This entry gives density and mean nearest-neighbour distance for 15 crystals of space group Imm2 that contain nitrogen. The values come from PET-OMAD-S calculations in UPET 0.3.1. The column for mean atomic mass is not computed. It is taken from the chemical formula.

```
crystal        mean atomic mass (u)  density (g/cm³)  mean nearest-neighbour distance (Å)
B3PN2                         15.24            3.318                                1.644
Al3PN2                        23.32            2.961                                1.977
Ti3VCN                        36.76            5.022                                2.015
Ga3PN2                        44.69            5.361                                2.018
LuAlGaN3                      52.28            8.415                                2.072
Al2GaAs2N                     47.92            4.397                                2.104
MgZnW2N4                      64.17           10.956                                2.123
LuScAlN3                      48.15            7.394                                2.128
W2MoN3                        84.28           13.948                                2.157
ZrHfTi2NbN5                   52.84            8.345                                2.165
Sc3GaInN5                     38.94            5.813                                2.183
ZrHfTiN3                      59.93            9.150                                2.186
Lu2Sc2Ga2InN7                 56.58            8.241                                2.186
TaNbN2                        75.47           11.764                                2.216
HfTaN2                        96.86           14.461                                2.227
```

Mean atomic mass and density tend to rise together. Where the mean atomic mass is higher, the density is mostly higher. Al2GaAs2N goes against this: its mean atomic mass is higher than that of Sc3GaInN5 (47.92 u against 38.94 u), yet its density is lower (4.397 g/cm³ against 5.813 g/cm³). Density is mean atomic mass over volume per atom. Al2GaAs2N has the heavier atoms, but its volume per atom of 18.099 Å³ exceeds the 11.124 Å³ of Sc3GaInN5 by enough to make it less dense. Lu2Sc2Ga2InN7 against LuAlGaN3 is likewise an exception. Mean atomic mass: 56.58 u for Lu2Sc2Ga2InN7, 52.28 u for LuAlGaN3. Density: 8.241 g/cm³ for Lu2Sc2Ga2InN7, 8.415 g/cm³ for LuAlGaN3. So Lu2Sc2Ga2InN7 has the higher mean atomic mass but the lower density. The 3 crystals that contain phosphorus have a mean density of 3.880 g/cm³. The others have a mean density of 8.992 g/cm³. Density ranges from 2.961 g/cm³ for Al3PN2 to 14.461 g/cm³ for HfTaN2.